### Table of work function and maximum atomic spin moment for sheets that contain titanium

The work function and maximum atomic spin moment in this table belong to 6 sheets that contain titanium and result from calculations with PBE+D3(BJ) in the unnamed plane-wave code.

| crystal | form | work function (eV) | max. spin moment of an atom (μB) |
|---|---|---|---|
| TiCrI6 | 2 layers | 4.7 | 3.065 |
| TiVTe4 | single layer | 4.7 | 1.257 |
| MgTiP2S6 | 2 layers | 4.4 | 1.104 |
| TiBr3 | 2 layers | 5.0 | 0.811 |
| TiCl3 | single layer | 5.2 | 0.759 |
| TiVSnS6 | single layer | 5.9 | 0.756 |

In general, a larger work function goes with a smaller maximum atomic spin moment in this table. The tendency breaks for TiCrI6 and MgTiP2S6. With 4.7 eV against 4.4 eV, the work function of TiCrI6 is larger, yet its maximum atomic spin moment (3.065 μB) is larger than that of MgTiP2S6 (1.104 μB). The maximum atomic spin moment ranges from 0.756 μB for TiVSnS6 up to 3.065 μB for TiCrI6.